**Point defects in crystals that contain molybdenum: distance to the site's neighbours and change in volume per atom**

For 9 point defects in crystals that contain molybdenum, the distance to the site's neighbours and change in volume per atom given here were calculated with PET-OMat-S+D3(BJ), using UPET.

| crystal | crystal structure | defect | mean distance to neighbours (Å) | change in volume (%) |
|---|---|---|---|---|
| MoS2 | P6_3/mmc | Ir-doped, cell of 24 atoms | 2.4015 | 0.00 |
| W3MoSe3S5 | Cm | 20% P | 2.4499 | −0.98 |
| WMoS4 | P-6m2 | Nb-doped, +2% biaxial strain in the (0001) plane, cell of 24 atoms | 2.4533 | −0.45 |
| Mo3SeS5 | Cm | 20% Cl | 2.5008 | 1.05 |
| Mo2Se3S | P3m1 | Nb-doped, cell of 24 atoms | 2.5622 | 0.61 |
| WMoSeS3 | P3m1 | 25% Bi | 2.6597 | 4.64 |
| MoSnS4 | P-6m2 | 25% Cl | 2.8059 | 2.48 |
| WMoSe2S2 | P3m1 | 25% Sb | 2.8586 | 1.95 |
| WMoTe2Se2 | P-6m2 | 12.5% Bi, +1.2% biaxial strain in the (0001) plane | 2.8593 | 0.70 |

WMoTe2Se2 with 12.5% Bi shows the largest distance to the site's neighbours in the table (2.8593 Å), while the smallest belongs to Ir-doped MoS2 (2.4015 Å). Where the change in volume per atom is larger, the distance to the site's neighbours is mostly larger as well. WMoSeS3 with 25% Bi goes against this trend. Its change in volume per atom is larger than that of WMoTe2Se2 with 12.5% Bi, 4.64 % against 0.70 %. Yet its distance to the site's neighbours is smaller, 2.6597 Å against 2.8593 Å.